## Calculated band gap and formation energy of crystals that contain oxygen

For 9 crystals that contain oxygen, band gap and formation energy were calculated with LDA using VASP 6.6.1. The results are given below. Mean atomic mass is given for reference and is fixed by the formula of each crystal. The results do not address whether each crystal can be made. Not all of them have been made, and some exist only on paper.

```
crystal,band gap (eV),mean atomic mass (u),formation energy (eV/atom)
Zn3BeCd4O8 (Pm),0.2,49,-1.54
ScFeAsO (P4/nmm),0.0,48,-1.94
Li3Zn2SbO6 (C2/m),2.7,31,-2.03
WMoO6 (P42_12),0.5,47,-2.39
HfGe3O8 (C2/m),2.2,44,-2.50
Li2SiGeO5 (Cc),4.2,22,-2.56
MgO (P6_3/mmc),3.5,20,-3.05
Al3InO6 (C2/m),3.4,29,-2.96
La3YO6 (P3m1),3.8,60,-3.82
```

Formation energy and band gap tend to move in opposite directions here. Crystals with a higher formation energy mostly show a smaller band gap. The tendency does not hold for Li2SiGeO5 compared with MgO. With formation energy values of -2.56 eV/atom and -3.05 eV/atom, their band gaps are 4.2 eV and 3.5 eV, so the band gap of Li2SiGeO5 is larger.